## Calculated Debye temperature, Poisson's ratio and volume per atom of crystals of space group C2

The table gives the Debye temperature, Poisson's ratio and volume per atom of 16 crystals of space group C2, all of which I computed at the PET-MAD-S 1.6 level using UPET.

| crystal | elastic Debye temperature (K) | Poisson's ratio | volume per atom (Å³) |
|---|---|---|---|
| In2B3N5 | 658.4 | 0.29 | 9.267 |
| Sc3Ga2InN6 | 662.5 | 0.27 | 10.899 |
| TaNb2CN2 | 650.4 | 0.20 | 11.084 |
| AlInCu2W4O16 | 383.5 | 0.32 | 11.101 |
| Nb3WSi2 | 465.9 | 0.24 | 15.761 |
| Ta4RuOs3 | 297.5 | 0.30 | 15.979 |
| Cu4SiSn3P8 | 271.4 | 0.37 | 20.155 |
| Al2In2SeS5 | 350.8 | 0.32 | 20.274 |
| Zn2Cu2SiSn3P8 | 334.3 | 0.30 | 20.955 |
| Cd2Si2AsP3 | 354.1 | 0.28 | 21.877 |
| La2TaNbS8 | 279.9 | 0.33 | 23.566 |
| Ga2Cu2Te3S | 248.7 | 0.30 | 24.956 |
| In5As2P3 | 259.0 | 0.30 | 26.759 |
| Sc4ZnCdSe8 | 170.7 | 0.33 | 28.947 |
| Cd2Sn2Sb3P | 200.1 | 0.31 | 32.266 |
| Cd2Sn2BiSb3 | 174.3 | 0.31 | 35.647 |

As a rule, though not without exceptions, the crystals with a larger volume per atom are those whose Debye temperature is lower. Compare Cd2Si2AsP3 and Ta4RuOs3. The volume per atom of Cd2Si2AsP3 is larger (21.877 Å³ against 15.979 Å³), but its Debye temperature is higher (354.1 K against 297.5 K), contrary to the tendency.